## Films with (110) faces: work function and density of states near the Fermi level

This table lists work function and density of states near the Fermi level for 20 films with (110) faces, all calculated with LDA in VASP. All structures had already been relaxed with PBE before these calculations.

```json
[
  {"crystal": "FeCoNi2B2(110)", "crystal structure": "Fmm2", "film": "7.3 Å", "work function (eV)": 4.977, "DOS within 0.2 eV of the Fermi level (states/eV per atom)": 0.999},
  {"crystal": "Ti2ZnPt(110)", "crystal structure": "P4mm", "film": "9.1 Å", "work function (eV)": 4.613, "DOS within 0.2 eV of the Fermi level (states/eV per atom)": 0.851},
  {"crystal": "TiAlNi2(110)", "crystal structure": "Heusler", "film": "8.3 Å", "work function (eV)": 4.476, "DOS within 0.2 eV of the Fermi level (states/eV per atom)": 0.758},
  {"crystal": "TiRu(110)", "crystal structure": "CsCl type", "film": "13.1 Å", "work function (eV)": 4.699, "DOS within 0.2 eV of the Fermi level (states/eV per atom)": 0.652},
  {"crystal": "PdSe2(110)", "crystal structure": "Pa-3", "film": "6.6 Å", "work function (eV)": 5.266, "DOS within 0.2 eV of the Fermi level (states/eV per atom)": 0.627},
  {"crystal": "Sc3TeSe2(110)", "crystal structure": "–", "film": "12 Å, Te at the surface", "work function (eV)": 3.815, "DOS within 0.2 eV of the Fermi level (states/eV per atom)": 0.612},
  {"crystal": "ScSe(110)", "crystal structure": "–", "film": "12 Å, Se at the surface", "work function (eV)": 3.451, "DOS within 0.2 eV of the Fermi level (states/eV per atom)": 0.600},
  {"crystal": "Sc2BC2(110)", "crystal structure": "I4/mmm", "film": "4.7 Å", "work function (eV)": 3.397, "DOS within 0.2 eV of the Fermi level (states/eV per atom)": 0.496},
  {"crystal": "TiNbSi4(110)", "crystal structure": "F222", "film": "8.4 Å", "work function (eV)": 4.436, "DOS within 0.2 eV of the Fermi level (states/eV per atom)": 0.490},
  {"crystal": "NbN(110)", "crystal structure": "zinc blende", "film": "16.8 Å", "work function (eV)": 4.499, "DOS within 0.2 eV of the Fermi level (states/eV per atom)": 0.484},
  {"crystal": "Al2NiCu(110)", "crystal structure": "P4/mmm", "film": "6.2 Å", "work function (eV)": 4.945, "DOS within 0.2 eV of the Fermi level (states/eV per atom)": 0.422},
  {"crystal": "TiN(110)", "crystal structure": "rock salt", "film": "9.0 Å", "work function (eV)": 3.456, "DOS within 0.2 eV of the Fermi level (states/eV per atom)": 0.407},
  {"crystal": "NiCu5(110)", "crystal structure": "C2/m", "film": "9.8 Å", "work function (eV)": 4.852, "DOS within 0.2 eV of the Fermi level (states/eV per atom)": 0.379},
  {"crystal": "LiAgPdGe(110)", "crystal structure": "–", "film": "9 Å, Pd at the surface", "work function (eV)": 4.512, "DOS within 0.2 eV of the Fermi level (states/eV per atom)": 0.333},
  {"crystal": "Al3Ag(110)", "crystal structure": "P2/c", "film": "14.3 Å", "work function (eV)": 4.430, "DOS within 0.2 eV of the Fermi level (states/eV per atom)": 0.332},
  {"crystal": "ZrTaC2(110)", "crystal structure": "P4/mmm", "film": "6.9 Å", "work function (eV)": 3.674, "DOS within 0.2 eV of the Fermi level (states/eV per atom)": 0.288},
  {"crystal": "NiPtSiGe(110)", "crystal structure": "P4mm", "film": "9.5 Å", "work function (eV)": 5.033, "DOS within 0.2 eV of the Fermi level (states/eV per atom)": 0.266},
  {"crystal": "TiC(110)", "crystal structure": "rock salt", "film": "6.1 Å", "work function (eV)": 4.006, "DOS within 0.2 eV of the Fermi level (states/eV per atom)": 0.249},
  {"crystal": "LiMgAgGe(110)", "crystal structure": "–", "film": "9 Å, Mg at the surface", "work function (eV)": 3.860, "DOS within 0.2 eV of the Fermi level (states/eV per atom)": 0.223},
  {"crystal": "LiAg2Ge(110)", "crystal structure": "Heusler", "film": "11.4 Å", "work function (eV)": 4.507, "DOS within 0.2 eV of the Fermi level (states/eV per atom)": 0.215}
]
```

The largest work function in the table belongs to PdSe2(110), at 5.266 eV, and the smallest to Sc2BC2(110), at 3.397 eV. If you try to line up density of states near the Fermi level against work function here, no pattern really shows up. The density of states near the Fermi level of Sc2BC2(110) is 0.496 states/eV per atom, that of TiNbSi4(110) is 0.490 states/eV per atom, so hardly any difference. Their work function, though, is 3.397 eV versus 4.436 eV.